## Crystals with the zinc-blende structure: band gaps

We consider here 8 crystals with the zinc-blende structure, whose band gaps were computed with WC+SOC in GPAW 26.7.0 and are listed in the table that follows. The calculations start from structures that had been relaxed with PBEsol. It should be borne in mind that the mean atomic mass follows from the formula rather than from the calculations.

| crystal | band gap (eV) | mean atomic mass (u) |
|---|---|---|
| SiGe | 0.397 | 50.36 |
| SiC | 1.271 | 20.05 |
| MoC | 0.000 | 53.98 |
| TaGe | 0.000 | 126.79 |
| TiC | 0.345 | 29.94 |
| SnC | 0.729 | 65.36 |
| GaN | 1.817 | 41.87 |
| TaC | 0.000 | 96.48 |

In most cases, the crystal with the larger band gap of a given pair is the one with the lower mean atomic mass. The tendency does not hold for SnC and TiC. Although the band gap of SnC is larger (0.729 eV as against 0.345 eV), its mean atomic mass of 65.36 u is higher than the 29.94 u of TiC.